Below, the densities of states near the Fermi level are listed for 8 crystals of the Cu3Au type. These values were obtained from calculations with vdW-DF-cx in SIESTA. The calculations were done on structures that had previously been relaxed with PBEsol. No calculation was needed for the mean atomic mass, since it follows from the formula.

```
crystal  mean atomic mass (u)  DOS within 0.2 eV of the Fermi level (states/eV per atom)
PtW3                    186.7                                                        0.7
FePt3                   160.3                                                        1.1
Cd3Au                   133.6                                                        0.3
Ni3Pt                    92.8                                                        1.6
CuRu3                    91.7                                                        1.6
Fe3Pt                    90.7                                                        1.1
NbCo3                    67.4                                                        1.0
LiGa3                    54.0                                                        0.3
```

When the crystals are compared by mean atomic mass and by density of states near the Fermi level, no clear connection between the two is found.